Elastic constant C12 and formation energy across crystals that contain silver

The table holds calculated elastic constant C12 and formation energy for 16 crystals that contain silver. All runs used PBEsol in the unnamed code.

```
crystal      structure  C12 (GPa)  formation energy (eV/atom)
GaAg2Au          P-6m2     104.14                      −0.045
AlCu2Ag          F-43m     138.83                      −0.080
LiAg         CsCl type      47.50                      −0.187
ScAgO2            R-3m      69.36                      −2.324
Ti3Ag       Cu3Au type     110.37                       0.064
Ca2AlAgS4        I-42m      49.87                      −1.318
Ag3Au            Fm-3m     132.40                      −0.005
In2CuAg          P-3m1      75.21                       0.034
Cs3K2AgSb2        R-3m      10.59                      −0.420
SrAl2Ag         P4/mmm      41.94                      −0.106
LiIn2AgSe4         I-4      35.13                      −0.606
BaAgAs        P6_3/mmc      37.83                      −0.810
CuAg5Sn6         P-3m1      78.65                      −0.018
Sc2CuAgS4          I-4      62.85                      −1.148
TiCu2Ag          I-4m2     129.02                       0.040
TiAlCuAg          P4mm      87.47                      −0.169
```

- I see a tendency for a higher elastic constant C12 to go with a higher formation energy. It is not without exceptions.
- ScAgO2 and Cs3K2AgSb2 do not fit the tendency. With 69.36 GPa against 10.59 GPa, ScAgO2 has the higher elastic constant C12, while its formation energy of −2.324 eV/atom is lower than the −0.420 eV/atom of Cs3K2AgSb2.
- Of all entries, Ti3Ag shows the highest formation energy, 0.064 eV/atom. At the other end is ScAgO2, with −2.324 eV/atom.